Computed formation energy, mean nearest-neighbour distance and density of states near the Fermi level for a set of crystals of space group P-3m1

Here you find 7 crystals of space group P-3m1 with their formation energy, mean nearest-neighbour distance and density of states near the Fermi level, each calculated with vdW-DF-C09 in SIESTA 5.4.2.

```
crystal     formation energy (eV/atom)  mean nearest-neighbour distance (Å)  DOS within 0.2 eV of the Fermi level (states/eV per atom)
Co2NiPdSn4                     -0.1516                               2.5816                                                       0.63
LiMo3Te6                       -0.1325                               2.7669                                                       0.58
NiAu2PdSn4                     -0.2283                               2.6755                                                       0.43
ZnNiBi2                         0.0827                               2.6579                                                       0.42
GaSbBr                         -0.2470                               2.8515                                                       0.42
NiAg2PdSn4                     -0.1362                               2.6806                                                       0.41
NiCu2PdSn4                     -0.1548                               2.5997                                                       0.39
```

In this table the formation energy does not follow the mean nearest-neighbour distance in any clear way. The formation energy ranges from -0.2470 eV/atom for GaSbBr up to 0.0827 eV/atom for ZnNiBi2.